Calculated maximum shift of a host atom and defect formation energy for point defects in crystals that contain chlorine

Below are calculated values of the maximum shift of a host atom and defect formation energy for 8 point defects in crystals that contain chlorine. The method throughout was SevenNet-0+D3(BJ), run in SevenNet.

| crystal | crystal structure | defect | max. shift of a host atom (Å) | defect formation energy (eV) |
|---|---|---|---|---|
| Na6ICl5 | Cmmm | Li interstitial, cell of 25 atoms | 0.40 | -0.663 |
| BiSCl | Pnma | H interstitial, cell of 25 atoms | 0.39 | 0.187 |
| Cs2SnCl6 | Fm-3m | H interstitial, cell of 37 atoms | 0.53 | 0.190 |
| KClO3 | R3m | Cl vacancy, cell of 44 atoms | 1.23 | 1.696 |
| LiCl | Immm | Cl vacancy, +1.5% biaxial strain in the (110) plane, cell of 53 atoms | 0.24 | 2.696 |
| Sr2NCl | R-3m | Sr vacancy, +1% biaxial strain in the (0001) plane, cell of 27 atoms | 0.30 | 3.300 |
| CaCl2O4 | – | Ca vacancy, sheet, cell of 27 atoms | 0.37 | 7.158 |
| Hf2BrN2Cl | R3m | Hf vacancy (site 2 of 2), cell of 23 atoms | 0.23 | 11.351 |

Maximum shift of a host atom and defect formation energy broadly run against each other here: a larger maximum shift of a host atom usually comes with a lower defect formation energy. Compare the Cl vacancy in KClO3 and the Li interstitial in Na6ICl5. Although the Cl vacancy in KClO3 has the larger maximum shift of a host atom (1.23 Å, with 0.40 Å for the Li interstitial in Na6ICl5), its defect formation energy is higher, at 1.696 eV against -0.663 eV. The Ca vacancy in CaCl2O4 and the Cl vacancy in LiCl are a further exception: the Ca vacancy in CaCl2O4 has the larger maximum shift of a host atom (0.37 Å against 0.24 Å), yet its defect formation energy is higher, at 7.158 eV against 2.696 eV. The highest defect formation energy in the table belongs to the Hf vacancy in Hf2BrN2Cl (11.351 eV), and the lowest to the Li interstitial in Na6ICl5 (-0.663 eV). The energies listed are for neutral defects, referenced to the pure elements for the atoms added or removed.